## Results for crystals that contain copper: effective electron mass and minimum direct gap

We calculated the effective electron mass and minimum direct gap of 6 crystals that contain copper with LDA, using SIESTA 5.4.2, and the results are given below. The geometries used here came from an earlier relaxation with PBEsol. The mean atomic mass followed directly from the chemical formula.

| crystal | structure | mean atomic mass (u) | electron mass (mₑ) | minimum direct gap (eV) |
|---|---|---|---|---|
| GaIn3Cu4O8 | P2/m | 49.77 | 0.435 | 0.5 |
| Mn2CuBiSe4 | Cm | 87.29 | 0.893 | 0.7 |
| AlIn3Cu4O8 | P2/m | 47.10 | 0.474 | 0.6 |
| ScIn3Cu4O8 | P2/m | 48.22 | 0.487 | 0.7 |
| ScAlCu2O4 | P-6m2 | 32.88 | 0.638 | 2.2 |
| ScGaCu2O4 | P312 | 38.22 | 0.580 | 1.7 |

At the top of the range in minimum direct gap stood ScAlCu2O4 with 2.2 eV, and at the bottom GaIn3Cu4O8 with 0.5 eV. Crystals with a larger effective electron mass mostly had a larger minimum direct gap as well. Mn2CuBiSe4 and ScGaCu2O4 went against this. Mn2CuBiSe4 had the larger effective electron mass, 0.893 mₑ against 0.580 mₑ, but its minimum direct gap, 0.7 eV, was smaller than the 1.7 eV of ScGaCu2O4. Across the table, the 3 crystals that contain indium had a mean minimum direct gap of 0.6 eV, and the others one of 1.5 eV.